# Crystals that contain germanium compared by elastic constant C33, shear modulus and elastic constant C12

The following table collects calculated elastic constant C33, shear modulus and elastic constant C12 for 10 crystals that contain germanium. We obtain them with PET-OMAD-S in UPET 0.3.1. We take the mean atomic mass from the chemical formula. No calculation is needed for it. Some of these crystals exist only on paper, and calculations like these cannot show whether all of them can be made.

| crystal | structure | mean atomic mass (u) | C33 (GPa) | shear modulus (GPa) | C12 (GPa) |
|---|---|---|---|---|---|
| ZnGeN2 | R-3m | 41.5 | 433.7 | 103 | 124.6 |
| CaCo2Ge2 | I4/mmm | 60.6 | 156.6 | 63 | 71.0 |
| Si3GeC2 | P3m1 | 30.2 | 205.7 | 52 | 84.5 |
| Zn2WGeO6 | R3 | 48.3 | 133.5 | 43 | 88.3 |
| SiGe9 | I-4m2 | 68.2 | 105.4 | 41 | 26.4 |
| Si4GeSn | I-4m2 | 50.6 | 108.8 | 37 | 35.2 |
| MgGeS3 | R-3 | 38.6 | 113.0 | 32 | 61.2 |
| Si2Ge4SnPb | P3m1 | 84.1 | 118.1 | 30 | 39.3 |
| GePb5C4 | P3m1 | 115.7 | 110.4 | 25 | 54.6 |
| Ge2SnPb2C | I-4m2 | 115.1 | 71.1 | 21 | 30.9 |

Of all entries, ZnGeN2 has the highest shear modulus, at 103 GPa, and Ge2SnPb2C the lowest shear modulus, at 21 GPa. Crystals with a higher elastic constant C33 mostly have a higher shear modulus as well. Si2Ge4SnPb runs against this tendency: its elastic constant C33 is higher than that of SiGe9 (118.1 GPa against 105.4 GPa), yet its shear modulus is lower (30 GPa against 41 GPa). Crystals that contain lead, 3 in this table, reach a mean shear modulus of 25 GPa, while the others average 53 GPa.